Table of transverse speed of sound, c-axis lattice thermal conductivity at 300 K and birefringence for crystals of four elements

I ran PBEsol calculations in VASP 6.6.1 for 20 crystals of four elements, and the table gives their transverse speed of sound, c-axis lattice thermal conductivity at 300 K and birefringence. The mean atomic mass column is derived from the formulas, not from the calculations.

```
crystal            transverse speed of sound (km/s)  mean atomic mass (u)  c-axis lattice thermal conductivity at 300 K (W/(m K))  birefringence, extraordinary less ordinary index
CaAlPO (P6_3mc)                                4.16                 28.51                                                       8                                            -0.379
CaCdC2O6 (R-3)                                 2.95                 27.25                                                       3                                            -0.230
KAlC2O6 (R-3)                                  3.74                 18.61                                                       2                                            -0.194
CaMgC2O6 (R-3)                                 3.99                 18.44                                                       6                                            -0.190
CaSnB2O6 (R-3)                                 3.81                 27.64                                                       7                                            -0.145
CsAlC2O6 (R-3)                                 3.02                 27.99                                                       1                                            -0.141
Ba2CuClO2 (R-3m)                               1.82                 67.61                                                       3                                            -0.091
Ba2ZrTiO6 (P4mm)                               3.90                 50.97                                                       5                                            -0.089
ScAl2GaN4 (R3m)                                5.62                 28.08                                                       7                                            -0.064
Ba2TiSnO6 (P4mm)                               3.77                 53.72                                                       6                                            -0.058
ScAl2InN4 (I-4)                                3.97                 33.72                                                      34                                            -0.054
Sc2AlGaN4 (I-4)                                3.73                 30.33                                                      35                                            -0.024
Ba2AuClO2 (R-3m)                               1.53                 89.85                                                       2                                            -0.016
AlGaB2N4 (R3m)                                 5.61                 21.79                                                      19                                             0.008
MgBeCdS3 (P3m1)                                2.44                 40.32                                                       4                                             0.013
Al2GaBN4 (I-4)                                 5.85                 23.82                                                      65                                             0.015
ScAl2GaN4 (P-42m)                              4.38                 28.08                                                      61                                             0.015
ScAl2InN4 (R-3m)                               5.16                 33.72                                                       7                                             0.026
LiAlGeO4 (I-4)                                 3.22                 24.36                                                      15                                             0.029
ZrHfSi2O8 (I-4m2)                              4.28                 37.82                                                      17                                             0.057
```

Crystals with a higher transverse speed of sound mostly have a higher c-axis lattice thermal conductivity at 300 K as well. Against this trend, ScAl2GaN4 (R3m) has a c-axis lattice thermal conductivity at 300 K of 7 W/(m K), which is lower than the 35 W/(m K) of Sc2AlGaN4, although its transverse speed of sound of 5.62 km/s is higher than the 3.73 km/s of Sc2AlGaN4. The transverse speed of sound hardly differs between KAlC2O6 (3.74 km/s) and Sc2AlGaN4 (3.73 km/s), while the c-axis lattice thermal conductivity at 300 K does: 2 W/(m K) against 35 W/(m K). The c-axis lattice thermal conductivity at 300 K is highest for Al2GaBN4 (65 W/(m K)) and lowest for CsAlC2O6 (1 W/(m K)).